The following values of the work function and surface energy refer to 20 films with (001) faces and were obtained from PBEsol calculations performed with GPAW 26.7.0.

| crystal | crystal structure | film | work function (eV) | surface energy (J/m²) |
|---|---|---|---|---|
| Ta2NbC3(001) | Immm | 14.1 Å | 4.2 | 3.71 |
| Ir(001) | fcc | 3.8 Å | 5.8 | 3.29 |
| WMo2(001) | Cmcm | 4.4 Å | 4.6 | 3.14 |
| Co(001) | fcc | 12.1 Å | 4.8 | 2.96 |
| HfPdSi(001) | Pnma | 15.0 Å | 3.9 | 2.64 |
| AlNiRu(001) | Cmcm | 9.4 Å | 4.7 | 2.31 |
| NiRuSiGe(001) | P2_1 | 9.3 Å | 4.4 | 2.24 |
| Ti2MoSi6(001) | C222 | 6.5 Å | 3.7 | 2.16 |
| ZrNi(001) | Cmcm | 10.0 Å | 4.0 | 2.12 |
| Ta2NbGe6(001) | C222 | 6.7 Å | 4.4 | 2.11 |
| Ni2Cu3(001) | Immm | 12.4 Å | 4.8 | 2.03 |
| TiSiGe(001) | P2/c | 12.0 Å | 4.8 | 1.91 |
| Pd(001) | fcc | 7.8 Å | 5.2 | 1.89 |
| HfSi2(001) | Cmcm | 3.6 Å | 4.3 | 1.83 |
| Cu(001) | fcc | 14.3 Å | 4.7 | 1.77 |
| Ti2WGe6(001) | C222 | 6.7 Å | 4.1 | 1.71 |
| NiH(001) | rock salt | 7.3 Å | 5.0 | 1.54 |
| Pt2Ge3(001) | Pnma | 9.3 Å | 4.7 | 1.37 |
| TiSe(001) | Pnma | 9.3 Å | 4.0 | 1.28 |
| Nb5Se2S2(001) | C2/m | 13.8 Å | 3.6 | 0.90 |

The largest work function in the table belongs to Ir(001) (5.8 eV), the smallest to Nb5Se2S2(001) (3.6 eV). The values of the surface energy and of the work function appear largely unrelated in the present selection. Of the crystals listed, 3 contain niobium. Their work function averages 4.1 eV, while the remaining crystals average 4.6 eV.